# Table of mean nearest-neighbour distance, Fermi velocity and lattice parameter c for crystals of space group R-3m that contain platinum

The mean nearest-neighbour distance, Fermi velocity and lattice parameter c in this table belong to 7 crystals of space group R-3m that contain platinum and result from calculations with AM05 in Quantum ESPRESSO.

| crystal | mean nearest-neighbour distance (Å) | mean Fermi velocity (×10⁵ m/s) | c (Å) |
|---|---|---|---|
| AlPt | 2.6210 | 9.819 | 12.14 |
| AgPt | 2.7602 | 8.562 | 14.07 |
| CuPt | 2.6303 | 7.391 | 12.73 |
| AuPt | 2.8020 | 6.416 | 13.97 |
| PtRu | 2.7065 | 4.471 | 13.24 |
| FePt | 2.6549 | 4.439 | 12.93 |
| NiPt | 2.5985 | 3.332 | 12.55 |

In general, a larger lattice parameter c goes with a larger mean nearest-neighbour distance in this table. AgPt does not fit this tendency: its lattice parameter c is larger than that of AuPt (14.07 Å against 13.97 Å), yet its mean nearest-neighbour distance is smaller, 2.7602 Å against 2.8020 Å. The lattice parameter c ranges from 12.14 Å for AlPt up to 14.07 Å for AgPt. Down one group, the lattice parameter c follows no steady trend: CuPt 12.73 Å, AgPt 14.07 Å, AuPt 13.97 Å.